Calculations with PET-OMat-S in UPET 0.3.1 provided the volume per atom, minimum optical phonon frequency, maximum zone-centre phonon frequency without LO shift and density of 7 crystals that contain zirconium, which are listed in the table below.

```
crystal       structure  volume per atom (Å³)  min. optical phonon at Γ (cm⁻¹)  max. phonon at Γ, no LO shift (cm⁻¹)  density (g/cm³)
ZrTa4C5            C2/m                11.535                             96.3                                 640.1            12.60
ZrHf4C5          I4/mmm                12.633                             86.5                                 600.1            11.37
ZrSi2Ge2C          P3m1                16.799                            -27.5                                 687.8             5.02
ZrHf4Ta3Si8        Pmm2                17.177                            -81.1                                 360.8             9.50
ScZr2V             Pmm2                21.224                             73.0                                 216.1             5.44
Zr3Ag        Cu3Au type                21.450                            104.7                                 185.0             7.38
ZrHfPb2S6          Pmm2                26.174                            -32.9                                 379.5             5.56
```

The largest volume per atom in the table belongs to ZrHfPb2S6 (26.174 Å³), the smallest to ZrTa4C5 (11.535 Å³). The table shows a tendency for the maximum zone-centre phonon frequency without LO shift to be lower in crystals whose volume per atom is larger. The comparison of ZrHfPb2S6 with ScZr2V departs from the trend: the volume per atom is 26.174 Å³ for ZrHfPb2S6 and 21.224 Å³ for ScZr2V, but the maximum zone-centre phonon frequency without LO shift is 379.5 cm⁻¹ and 216.1 cm⁻¹, so ZrHfPb2S6 has the higher value. Where the table shows a negative phonon frequency, the mode is imaginary. This implies that the structure is not a stable one as it stands. The calculations say nothing about whether these crystals can all be made. Some of them exist only on paper.